### Erbium-doped crystals: change in volume per atom, distance to the site's neighbours and maximum atomic spin moment

The table lists the change in volume per atom, distance to the site's neighbours and maximum atomic spin moment of 11 erbium-doped crystals. All values were calculated with PBEsol in the unnamed code.

| crystal | crystal structure | defect | change in volume (%) | mean distance to neighbours (Å) | max. spin moment of an atom (μB) |
|---|---|---|---|---|---|
| LiNbO3 | R3c | Er-doped, cell of 40 atoms | 1.63 | 2.12 | 3.144 |
| IrO2 | P4_2/mnm | Er-doped, cell of 24 atoms | 3.89 | 2.12 | 2.839 |
| YB6 | Pm-3m | Er-doped, cell of 28 atoms | 0.24 | 3.00 | 2.294 |
| LaAlO3 | R-3c | Er-doped, cell of 40 atoms | -0.81 | 2.64 | 2.815 |
| La2O3 | P-3m1 | Er-doped, cell of 45 atoms | -1.01 | 2.42 | 2.865 |
| WSi2 | I4/mmm | Er-doped, cell of 27 atoms | 2.96 | 2.69 | 2.653 |
| SiO2 | P3_221 | Er-doped, cell of 27 atoms | 8.32 | 2.04 | 3.077 |
| Al2O3 | Pbcn | Er-doped, cell of 40 atoms | 3.38 | 2.20 | 2.859 |
| HfO2 | P4_2/nmc | Er-doped, cell of 24 atoms | 0.80 | 2.22 | 3.057 |
| InP | zinc blende | Er-doped, cell of 32 atoms | 1.23 | 2.67 | 2.657 |
| CaF2 | fluorite | Er-doped, cell of 24 atoms | 1.06 | 2.38 | 2.114 |

The largest maximum atomic spin moment belongs to Er-doped LiNbO3, with 3.144 μB. The smallest maximum atomic spin moment belongs to Er-doped CaF2, with 2.114 μB. There is a trend in the table. Crystals with a larger distance to the site's neighbours tend to have a smaller maximum atomic spin moment.

An exception is Er-doped InP. Its distance to the site's neighbours is larger than that of Er-doped CaF2, at 2.67 Å against 2.38 Å. Its maximum atomic spin moment is larger, though, at 2.657 μB against 2.114 μB. Taking only the 7 crystals that contain oxygen, the mean maximum atomic spin moment is 2.951 μB. Taking all the others, it is 2.429 μB.